## Calculated formation energy and elastic constant C44 of crystals of space group I4/mmm

The table below lists the formation energy and elastic constant C44 of 11 crystals of space group I4/mmm, all calculated with r2SCAN in the unnamed plane-wave code.

| crystal | formation energy (eV/atom) | C44 (GPa) |
|---|---|---|
| HfTa2C3 | -0.89 | 200 |
| Zr2HfCN2 | -1.71 | 164 |
| Sc3In2N5 | -1.24 | 147 |
| Hf2Nb2C3 | -0.77 | 134 |
| TaAl3 | -0.37 | 117 |
| Ti3Ru2 | -0.70 | 90 |
| ThRu2Ge2 | -0.75 | 77 |
| Ta8Cr | 0.06 | 63 |
| Ru2Ge3 | 0.00 | 57 |
| Ba8As4H2O | -1.40 | 15 |
| Na4LiBr5 | -1.87 | 12 |

For these crystals, the formation energy does not rise or fall in any regular way with the elastic constant C44. Of all the crystals in the table, Ta8Cr has the highest formation energy, 0.06 eV/atom, and Na4LiBr5 the lowest, -1.87 eV/atom. Splitting the table in two, we find a mean formation energy of -0.40 eV/atom for the 3 crystals that contain tantalum and of -1.05 eV/atom for the rest.